**Point defects in crystals that contain mercury compared by gap between filled and empty levels and outward shift of the neighbours**

For 10 point defects in crystals that contain mercury, the gap between filled and empty levels and outward shift of the neighbours were computed at the PBEsol level with the unnamed code. The table gives the results.

```
crystal,crystal structure,defect,gap between filled and empty levels (eV),mean outward shift of neighbours (Å)
Zn2CdHgS4,Cm,"S vacancy (next to 3 Cd and 1 Zn), +1% biaxial strain in the (10-10) plane, cell of 31 atoms",0.996,-0.234
ZnCd2Hg2S5,Cm,"Cd vacancy (site 1 of 2), cell of 49 atoms",0.000,-0.202
HgCdTe2,Cm,"Te vacancy (site 5 of 6), cell of 35 atoms",0.336,-0.229
Cd3Hg2S5,R3m,"S-on-Hg antisite (site 2 of 2), cell of 30 atoms",0.510,-0.040
ZnCd2Hg3Te3S3,Cm,"Te-on-Hg antisite (site 1 of 2), cell of 36 atoms",0.000,0.101
ZnHg2Te3,C2,"Zn-on-Hg antisite, cell of 24 atoms",0.302,-0.189
Zn3CdHg3Te7,R3m,"Hg-on-Zn antisite (site 1 of 3), cell of 42 atoms",0.000,0.145
Zn3Hg2S5,R3m,"Hg-on-Zn antisite (site 2 of 3), cell of 30 atoms",0.283,0.168
Cd7HgTe2Se6,Amm2,"Se vacancy (site 4 of 4), cell of 31 atoms",0.710,-0.282
Zn2CdHg3Se3S3,P31m,"Hg-on-Se antisite, cell of 36 atoms",0.110,0.056
```

- The outward shift of the neighbours is largest for the Hg-on-Zn antisite in Zn3Hg2S5 at 0.168 Å and smallest for the Se vacancy in Cd7HgTe2Se6 at −0.282 Å.
- In most pairs of crystals, the one with the larger outward shift of the neighbours has the smaller gap between filled and empty levels.
- Compare the Hg-on-Zn antisite in Zn3Hg2S5 and the Cd vacancy in ZnCd2Hg2S5: the outward shift of the neighbours is 0.168 Å for the Hg-on-Zn antisite in Zn3Hg2S5 and −0.202 Å for the Cd vacancy in ZnCd2Hg2S5, while the gap between filled and empty levels is 0.283 eV and 0.000 eV. Against the tendency, the gap between filled and empty levels of the Hg-on-Zn antisite in Zn3Hg2S5 is larger.
- Among the 7 crystals that contain zinc, the outward shift of the neighbours averages −0.022 Å. Outside this group the average is −0.184 Å.